# Worked example with crystals of two elements: band gaps

Below you will find 9 crystals of two elements. Their band gaps were calculated with LDA+SOC, and the unnamed code was the program used. Unlike the other columns, the mean atomic mass comes from the formula alone, not from the calculations.

| crystal | band gap (eV) | mean atomic mass (u) |
|---|---|---|
| Li2Se (antifluorite) | 2.68 | 30.95 |
| Ga2O3 (corundum) | 2.81 | 37.49 |
| Li2Te (antifluorite) | 2.11 | 47.16 |
| TeO2 (P2_12_12_1) | 2.76 | 53.20 |
| LiI (rock salt) | 3.68 | 66.92 |
| MgTe (wurtzite) | 2.08 | 75.95 |
| HgF2 (fluorite) | 0.27 | 79.53 |
| InAs (zinc blende) | 0.00 | 94.87 |
| CoSb3 (skutterudite) | 0.11 | 106.05 |

A quick scan shows that the band gap ranges from 0.00 eV for InAs up to 3.68 eV for LiI. One trend stands out: when the band gap is larger, the mean atomic mass is in most cases lower. Exceptions do occur, such as LiI compared with Li2Se. With 3.68 eV against 2.68 eV, LiI has the larger band gap, but its mean atomic mass (66.92 u) is higher than that of Li2Se (30.95 u).